The table covers 6 point defects in crystals that contain zinc. Its columns give the maximum atomic spin moment and maximum gap near the Fermi level. Every value comes from a calculation with PBE+U in SIESTA 5.4.2. The crystal structures were relaxed beforehand with PBE.

```json
[
  {"crystal": "Mn3Zn2O8", "crystal structure": "P6_3mc", "defect": "Al-doped, cell of 26 atoms", "max. spin moment of an atom (μB)": 3.326, "max. gap near the Fermi level (eV)": 0.8},
  {"crystal": "ZnBeO2", "crystal structure": "I-42d", "defect": "Cu-doped, cell of 32 atoms", "max. spin moment of an atom (μB)": 0.552, "max. gap near the Fermi level (eV)": 1.4},
  {"crystal": "MnZnF4", "crystal structure": "Cmmm", "defect": "F vacancy (next to 2 Mn and 1 Zn), cell of 23 atoms", "max. spin moment of an atom (μB)": 4.727, "max. gap near the Fermi level (eV)": 1.7},
  {"crystal": "V2Zn3O8", "crystal structure": "Cmce", "defect": "Al-doped, cell of 26 atoms", "max. spin moment of an atom (μB)": 0.328, "max. gap near the Fermi level (eV)": 2.6},
  {"crystal": "V2ZnO6", "crystal structure": "C2", "defect": "Hf-doped, cell of 36 atoms", "max. spin moment of an atom (μB)": 0.395, "max. gap near the Fermi level (eV)": 2.6},
  {"crystal": "TiZnO3", "crystal structure": "Pna2_1", "defect": "Al-doped, cell of 40 atoms", "max. spin moment of an atom (μB)": 0.156, "max. gap near the Fermi level (eV)": 3.2}
]
```

Where the maximum atomic spin moment is larger, the maximum gap near the Fermi level is mostly smaller. The F vacancy in MnZnF4 and Al-doped Mn3Zn2O8 break the tendency. With 4.727 μB, the maximum atomic spin moment of the F vacancy in MnZnF4 is larger than the 3.326 μB of Al-doped Mn3Zn2O8. Its maximum gap near the Fermi level, 1.7 eV, is larger than the 0.8 eV of Al-doped Mn3Zn2O8. For Al-doped TiZnO3, the maximum gap near the Fermi level is 3.2 eV. No other crystal here reaches that. At the other end stands Al-doped Mn3Zn2O8, with 0.8 eV.